**Computed mean nearest-neighbour distance, formation energy and density for a set of crystals that contain copper**

The table lists the mean nearest-neighbour distance, formation energy and density of 10 crystals that contain copper. We calculate all values with PET-OMat-S in UPET.

| crystal | structure | mean nearest-neighbour distance (Å) | formation energy (eV/atom) | density (g/cm³) |
|---|---|---|---|---|
| Cu2Pt | cubic Laves | 2.53 | −0.05 | 13.736 |
| TiTaCu | P4/nmm | 2.71 | −0.07 | 10.286 |
| NiCu2AuSn2 | I4mm | 2.59 | −0.09 | 10.160 |
| CuAuSn2 | Pnnm | 2.72 | −0.12 | 9.499 |
| LaNi2Cu3 | Cmmm | 2.55 | −0.24 | 8.223 |
| CuPb2S3 | P-6 | 2.41 | −0.19 | 5.453 |
| MgCuN | half-Heusler | 2.23 | −0.02 | 4.969 |
| Al2Cu2Te3S | C2 | 2.43 | −0.44 | 4.881 |
| CdCu2SiS4 | Ama2 | 2.23 | −0.38 | 4.000 |
| Ba2CuSe3 | P-6 | 2.62 | −1.07 | 3.931 |

With −0.02 eV/atom, MgCuN reaches the highest formation energy of the set. Ba2CuSe3 marks the other end with −1.07 eV/atom. The density and the formation energy follow a common trend: where the density is higher, the formation energy is usually higher too. One exception is NiCu2AuSn2: its density is higher than that of MgCuN (10.160 g/cm³ against 4.969 g/cm³), yet its formation energy is lower (−0.09 eV/atom against −0.02 eV/atom). CdCu2SiS4 and Ba2CuSe3 show that a similar density (4.000 g/cm³, 3.931 g/cm³) does not imply a similar formation energy (−0.38 eV/atom, −1.07 eV/atom).

Such calculations cannot tell whether each crystal is accessible in practice. Some of the structures exist only on paper.